**Density of states near the Fermi level and work function across films with (10-10) faces**

The table below lists density of states near the Fermi level and work function for 10 films with (10-10) faces. All values were calculated with optB88-vdW in CP2K. Before these calculations, the structures were relaxed with PBEsol.

```
crystal         crystal structure    film  DOS within 0.2 eV of the Fermi level (states/eV per atom)  work function (eV)
ZrTa2C3(10-10)              P-3m1   8.3 Å                                                       0.35                4.82
ZrTaN2(10-10)               P-3m1  10.4 Å                                                       0.47                4.30
In(10-10)                P6_3/mmc   8.6 Å                                                       0.49                4.06
LiC6(10-10)                P6/mmm  14.9 Å                                                       0.25                5.82
TiSe(10-10)             NiAs type  11.6 Å                                                       0.95                4.14
Zr3CN2(10-10)               P-3m1  11.3 Å                                                       0.32                3.79
ZrHf2C3(10-10)              P-3m1  11.3 Å                                                       0.48                4.14
HfRe2(10-10)             P6_3/mmc   4.5 Å                                                       1.50                4.34
Zr2NbN3(10-10)              P-3m1   8.3 Å                                                       0.57                3.96
Zr2HfN3(10-10)              P-3m1   8.3 Å                                                       0.51                4.03
```

HfRe2(10-10) comes out with the highest density of states near the Fermi level, 1.50 states/eV per atom. At the other end is LiC6(10-10), with 0.25 states/eV per atom. Density of states near the Fermi level and work function don't seem to be related here in any clear way. The mean density of states near the Fermi level is 0.35 states/eV per atom for the 4 crystals that contain carbon. It is 0.75 states/eV per atom for all others.